For this exercise we took 8 crystals of two elements and calculated their band gaps with AM05, using Elk 10.4.9. The results are in the table. We did not relax the structures in this step. They had already been relaxed with HSE06. The mean atomic mass in the table was not a result of the calculations. It followed directly from the chemical formula.

```
crystal             band gap (eV)  mean atomic mass (u)
AlN (zinc blende)            3.20                  20.5
CaF2 (fluorite)              7.32                  26.0
ScN (zinc blende)            2.39                  29.5
SnO2 (rutile)                1.12                  50.2
HfO2 (P4_2/nmc)              4.67                  70.2
AlSb (zinc blende)           1.23                  74.4
SiTe2 (P4_12_12)             0.76                  94.4
GeTe2 (P4_12_12)             0.50                 109.3
```

The band gap and the mean atomic mass tended to move in opposite directions. Crystals whose band gap was larger mostly had a mean atomic mass that was lower. Not all crystals followed this. Compared with ScN, HfO2 had a larger band gap, 4.67 eV against 2.39 eV, and still a higher mean atomic mass, 70.2 u against 29.5 u. Of all the crystals, CaF2 had the largest band gap (7.32 eV), while GeTe2 had the smallest (0.50 eV).